Listed below are the calculated lattice parameter a and transverse speed of sound of 7 crystals of space group Cmm2 that contain tellurium. The calculations were done with PBE in VASP.

| crystal | a (Å) | transverse speed of sound (km/s) |
|---|---|---|
| Zn3CdTe2Se2 | 8.58 | 2.0 |
| MgZn2CdTe2Se2 | 8.61 | 1.9 |
| Mg2ZnCdTe2Se2 | 8.79 | 1.9 |
| Mg3CdTe2Se2 | 8.89 | 1.9 |
| ZnCd3Te2Se2 | 8.89 | 1.7 |
| CdHg3Te2Se2 | 9.13 | 1.4 |
| BaZrAg2Te4 | 8.81 | 1.3 |

Looking down the table, one sees that the lattice parameter a mostly runs opposite to the transverse speed of sound: crystals with a higher transverse speed of sound usually have a smaller lattice parameter a. A comparison of Mg3CdTe2Se2 with BaZrAg2Te4 runs against this tendency: Mg3CdTe2Se2 has a higher transverse speed of sound (1.9 km/s against 1.3 km/s), and yet its lattice parameter a, 8.89 Å, is larger than the 8.81 Å of BaZrAg2Te4.